### Surface energy and mean nearest-neighbour distance for a set of films with (001) faces

All surface energy and mean nearest-neighbour distance values in the following table come from MEAM calculations in LAMMPS. The table covers 15 films with (001) faces.

```
crystal      crystal structure    film  surface energy (J/m²)  mean nearest-neighbour distance (Å)
Zr(001)                    fcc   6.7 Å                    2.6                               3.1451
Li(001)                    fcc   6.5 Å                    0.4                               3.0734
Pt(001)                    fcc  13.9 Å                    2.3                               2.7520
Mo(001)                    bcc   4.7 Å                    3.1                               2.7377
Pd(001)                    fcc   5.8 Å                    1.7                               2.7238
Ir(001)                    fcc  17.3 Å                    2.9                               2.7153
Rh(001)                    fcc   9.5 Å                    2.9                               2.6870
Cu2Pt(001)              I4/mmm  14.7 Å                    1.2                               2.5753
Co2Pd(001)                Immm  11.9 Å                    2.1                               2.5495
Cu4Pt(001)                Immm  13.0 Å                    1.4                               2.5272
Co3Pd2(001)               C2/m   8.2 Å                    2.2                               2.5266
Ni2Pt(001)                Immm   7.7 Å                    1.7                               2.4775
Fe(001)                    bcc   5.7 Å                    2.5                               2.4663
NbC(001)             rock salt  11.2 Å                    2.5                               2.2256
TiN(001)             rock salt  12.6 Å                    1.8                               2.0891
```

Of all entries, Zr(001) has the largest mean nearest-neighbour distance, at 3.1451 Å, and TiN(001) the smallest, at 2.0891 Å. Sorting the table by mean nearest-neighbour distance does not bring the surface energy values into any recognizable order. A similar mean nearest-neighbour distance does not guarantee a similar surface energy. For Pd(001) I get 2.7238 Å and 1.7 J/m², for Rh(001) 2.6870 Å and 2.9 J/m².